For 11 crystals of space group P3m1, the elastic constant C12, elastic constant C33 and mean nearest-neighbour distance given here were obtained from PBE+D3(BJ) calculations carried out with the unnamed plane-wave code.

| crystal | C12 (GPa) | C33 (GPa) | mean nearest-neighbour distance (Å) |
|---|---|---|---|
| MoSeS | 47 | 64 | 2.454 |
| Sn2Se3S | 30 | 31 | 2.686 |
| Sb2TeSe | 23 | 54 | 2.945 |
| Hf2Se3S | 24 | 45 | 2.626 |
| In2SeS | 23 | 35 | 2.597 |
| Ca2BrCl3 | 12 | 17 | 2.768 |
| Bi2TeSe | 23 | 51 | 3.029 |
| HfSnSe2S2 | 28 | 36 | 2.610 |
| NbMoSe2S2 | 51 | 66 | 2.476 |
| W2Mo2TeSe7 | 37 | 67 | 2.547 |
| W2Te3Se | 26 | 71 | 2.664 |

The elastic constant C12 and the mean nearest-neighbour distance tend to move in opposite directions: where the elastic constant C12 is higher, the mean nearest-neighbour distance is mostly smaller. Sn2Se3S and In2SeS go against this: Sn2Se3S has the higher elastic constant C12 of the two (30 GPa against 23 GPa), yet its mean nearest-neighbour distance is larger (2.686 Å against 2.597 Å). Of all the crystals in the table, Bi2TeSe shows the largest mean nearest-neighbour distance (3.029 Å) and MoSeS the smallest (2.454 Å).